**Calculated values of volume per atom and Poisson's ratio for crystals of three elements**

The following table holds the volume per atom and Poisson's ratio of 19 crystals of three elements. Each value was obtained from a PBE+D3(BJ) calculation in CP2K 2026.2.

```
crystal                     volume per atom (Å³)  Poisson's ratio
Mg4ZnO5 (I4/m)                              9.70           0.2104
KBiO3 (cubic perovskite)                   15.81           0.1865
GeSn2C (P-4m2)                             22.27           0.2566
AlInP2 (R3m)                               22.88           0.2830
Sn4As3P (Pm-3m)                            23.29           0.2657
CsPbF3 (cubic perovskite)                  23.46           0.3097
GeSnS4 (I4_1/a)                            23.62           0.2805
GaCuBr4 (P2/m)                             24.93           0.2951
SnSeS (Imma)                               25.23           0.2342
BiSbSe3 (R3m)                              27.36           0.2376
Au2IBr (Amm2)                              28.17           0.3285
BaAlGe (P-6m2)                             28.23           0.1866
CdSnAs2 (P-4m2)                            28.64           0.3246
In4Se3S (P3m1)                             28.89           0.2799
BaSrPb6 (Fm-3m)                            32.49           0.2482
Sr3BiP (Pm-3m)                             37.58           0.2086
CsPbBr3 (cubic perovskite)                 41.75           0.3060
CsRbI2 (P4/mmm)                            45.56           0.2433
CsPbI3 (cubic perovskite)                  50.94           0.3003
```

No clear trend links the Poisson's ratio to the volume per atom here.